**Crystals of space group Pm-3m: computed longitudinal speed of sound, Debye temperature, Young's modulus and volume per atom**

Below are the longitudinal speed of sound, Debye temperature, Young's modulus and volume per atom of 12 crystals of space group Pm-3m. These were computed, not measured. We used PET-OMat-S as run in UPET 0.3.1.

```
crystal	longitudinal speed of sound (km/s)	elastic Debye temperature (K)	Young's modulus (GPa)	volume per atom (Å³)
La3InSi	3.6	215.8	58.0	37.2
NbCo2Ag	4.9	319.6	134.6	14.2
Cd3CoO4	5.2	351.4	121.3	12.9
Hf3SiN4	5.6	425.1	243.8	11.5
Sc3TlC	5.7	444.4	188.1	18.9
YRh3B	5.8	431.5	239.2	14.8
Hf4CN3	5.9	497.1	392.9	11.9
Sc4As3P	5.9	416.5	131.1	20.2
GaCo3N	6.0	485.6	219.4	10.5
Al4AsP3	6.7	479.0	118.6	17.0
Co3RuSi8	7.1	500.1	174.2	13.6
TiCr3N4	8.3	706.4	304.2	9.0
```

We saw a tendency in the table. Where the volume per atom was larger, the Young's modulus was mostly lower. The tendency failed for Sc3TlC and Cd3CoO4. Sc3TlC had a larger volume per atom (18.9 Å³ against 12.9 Å³). But its Young's modulus of 188.1 GPa was higher than the 121.3 GPa of Cd3CoO4.